## Results for crystals of space group Pm: formation energy and mean nearest-neighbour distance

Listed below are 8 crystals of space group Pm together with their formation energy and mean nearest-neighbour distance, as obtained from calculations with PBEsol in Quantum ESPRESSO.

| crystal | formation energy (eV/atom) | mean nearest-neighbour distance (Å) |
|---|---|---|
| Ni3IrSi3Ge | -0.537 | 2.316 |
| AlCd2Cu | 0.024 | 2.596 |
| CoNi3Si4 | -0.592 | 2.256 |
| AlGa3As3N | -0.302 | 2.191 |
| TiWO5 | -2.485 | 1.857 |
| ZrHfCN | -1.523 | 2.271 |
| Ni3PdSi4 | -0.566 | 2.298 |
| TaNbVCN2 | -0.875 | 2.052 |

As a rule, though not without exceptions, a larger mean nearest-neighbour distance is accompanied by a higher formation energy. A counterexample is provided by ZrHfCN and AlGa3As3N. The former has the larger mean nearest-neighbour distance, 2.271 Å as opposed to 2.191 Å, but the lower formation energy, -1.523 eV/atom as opposed to -0.302 eV/atom.